The table lists the distance to the site's neighbours, substitution energy, maximum gap near the Fermi level and change in volume per atom of 14 oxygen-doped crystals that contain nitrogen, calculated with PBE in VASP.

| crystal | crystal structure | defect | mean distance to neighbours (Å) | substitution energy (eV) | max. gap near the Fermi level (eV) | change in volume (%) |
|---|---|---|---|---|---|---|
| AlN | P6_3/mmc | O-doped, cell of 32 atoms | 2.049 | 0.22 | 3.0 | 1.356 |
| Si2GeN4 | Cc | O-doped, cell of 28 atoms | 1.883 | 0.50 | 2.8 | 1.525 |
| GaAl3N4 | Pm | O-doped, cell of 32 atoms | 2.025 | -0.55 | 2.3 | 1.054 |
| GaAlN2 | P-4m2 | O-doped, cell of 32 atoms | 2.015 | -0.75 | 2.3 | 1.101 |
| Si5GeN8 | I-4 | O-doped, cell of 28 atoms | 1.890 | -0.32 | 1.9 | 1.598 |
| Sr2NCl | R-3m | O-doped, cell of 28 atoms | 2.661 | -2.87 | 1.9 | -1.211 |
| Ga3AlN4 | P3m1 | O-doped, cell of 32 atoms | 2.034 | -0.77 | 1.8 | 1.336 |
| Al2Ga3InN6 | Cm | O-doped, cell of 24 atoms | 2.086 | -1.29 | 1.2 | 1.315 |
| Hf3N4 | I-43d | O-doped, cell of 28 atoms | 2.481 | -1.83 | 1.1 | 0.442 |
| Sc3InN4 | Fmmm | O-doped, cell of 32 atoms | 2.334 | -2.76 | 0.8 | -0.225 |
| Ga5InN6 | P3m1 | O-doped, cell of 36 atoms | 2.083 | -1.24 | 0.5 | 0.960 |
| YScAlN3 | P3m1 | O-doped, cell of 24 atoms | 2.336 | -2.88 | 0.4 | -0.686 |
| Sc5AlN6 | C2/m | O-doped, cell of 24 atoms | 2.274 | -2.92 | 0.4 | -0.461 |
| B4PN3 | Cm | O-doped, cell of 32 atoms | 1.783 | 0.22 | 0.3 | 1.228 |

When the crystals were compared pairwise, the one with the higher substitution energy usually had the smaller distance to the site's neighbours. The trend was broken by O-doped AlN and O-doped GaAlN2: although the substitution energy was higher for O-doped AlN (0.22 eV) than for O-doped GaAlN2 (-0.75 eV), the distance to the site's neighbours of O-doped AlN was larger, at 2.049 Å against 2.015 Å.

An additional deviation was observed between O-doped Hf3N4 and O-doped Sc5AlN6. Compared with O-doped Sc5AlN6, O-doped Hf3N4 showed a higher substitution energy (-1.83 eV against -2.92 eV), while its distance to the site's neighbours was larger (2.481 Å against 2.274 Å). The largest distance to the site's neighbours in the set belonged to O-doped Sr2NCl, at 2.661 Å, while O-doped B4PN3 had the smallest distance to the site's neighbours, at 1.783 Å. Averaged over the 3 crystals that contain scandium, the distance to the site's neighbours was 2.315 Å, whereas the average over the rest was 2.090 Å. Defect energies were calculated for neutral defects, with atoms exchanged with the pure elements.